### Results for crystals that contain silver: formation energy, density and mean nearest-neighbour distance

Below are 15 crystals that contain silver, each with its formation energy, density and mean nearest-neighbour distance as calculated with MACE-MPA-0 in MACE 0.3.16.

```
crystal        structure  formation energy (eV/atom)  density (g/cm³)  mean nearest-neighbour distance (Å)
AgPt           NiAs type                     -0.0423             15.3                                2.801
AgPt                  Pm                     -0.0097             15.2                                2.813
CoCu2Ag2Rh3           P1                      0.1936             10.3                                2.584
AgAu3Bi4O8          Imm2                     -0.8742              9.3                                2.108
NiCu2Ag3Sn2          R3m                      0.1126              9.2                                2.730
AgSnBi              R-3m                      0.0437              8.0                                2.895
AgSb3         Cu3Au type                      0.2516              7.7                                3.300
AlGaAg2O4          P-3m1                     -1.7275              6.5                                2.023
LiAg2        cubic Laves                     -0.0909              6.1                                2.942
Ag2GePbSe4           I-4                     -0.2581              5.6                                2.560
LaAgSO              P3m1                     -1.8374              5.5                                2.403
Al3Ag               C2/m                     -0.0032              4.7                                2.825
Na2NbAgO4          P-6m2                     -1.6306              4.4                                2.078
Cs3AgO          P6_3/mmc                     -0.6546              4.2                                3.097
Sc2CuAgS4         P222_1                     -1.1171              3.5                                2.423
```

Of all entries, AgSb3 reaches the highest formation energy (0.2516 eV/atom), while LaAgSO shows the lowest (-1.8374 eV/atom). Where the mean nearest-neighbour distance is larger, the formation energy is mostly higher too. Counter to this tendency, the formation energy of Cs3AgO (-0.6546 eV/atom) is lower than that of CoCu2Ag2Rh3 (0.1936 eV/atom), even though the mean nearest-neighbour distance of Cs3AgO is larger (3.097 Å vs 2.584 Å). The 5 crystals that contain oxygen have a mean formation energy of -1.3449 eV/atom, the others a mean of -0.0920 eV/atom.